Below are 10 crystals of space group Cm. For each one, the table shows the density, formation energy, mean nearest-neighbour distance and minimum direct gap that come out of our PBE+D3(BJ) calculations in VASP.

| crystal | density (g/cm³) | formation energy (eV/atom) | mean nearest-neighbour distance (Å) | minimum direct gap (eV) |
|---|---|---|---|---|
| HfPt2Se5S | 8.6 | −0.69 | 2.51 | 0.677 |
| Hf2SnSe3S3 | 6.3 | −1.11 | 2.59 | 0.828 |
| GaIn3Te2Se2 | 5.5 | −0.36 | 2.66 | 0.208 |
| GeSn2Se4S2 | 5.4 | −0.33 | 2.58 | 0.454 |
| In4Te2SeS | 5.4 | −0.38 | 2.67 | 0.338 |
| AlSb2AsP2 | 4.2 | 0.06 | 2.47 | 0.512 |
| AlCuBr2Cl2 | 3.8 | −1.04 | 2.39 | 1.592 |
| ScAl2BN4 | 3.8 | −1.26 | 1.76 | 2.058 |
| GaB3AsN3 | 3.8 | −0.18 | 1.57 | 0.430 |
| Al4As3P | 3.4 | −0.45 | 2.41 | 1.712 |

Of all these crystals, Al4As3P shows the lowest density at 3.4 g/cm³, while HfPt2Se5S reaches 8.6 g/cm³, the highest density here. When the mean nearest-neighbour distance goes up, the density mostly goes up with it. In4Te2SeS breaks this: its mean nearest-neighbour distance is 2.67 Å against 2.51 Å for HfPt2Se5S, so it has the larger mean nearest-neighbour distance, yet its density of 5.4 g/cm³ is lower than the 8.6 g/cm³ of HfPt2Se5S. Al4As3P and ScAl2BN4 break the pattern too: Al4As3P has the larger mean nearest-neighbour distance (2.41 Å against 1.76 Å), yet its density is lower, 3.4 g/cm³ against 3.8 g/cm³. HfPt2Se5S and AlSb2AsP2 have almost the same mean nearest-neighbour distance, 2.51 Å and 2.47 Å, but their density differs clearly: 8.6 g/cm³ against 4.2 g/cm³.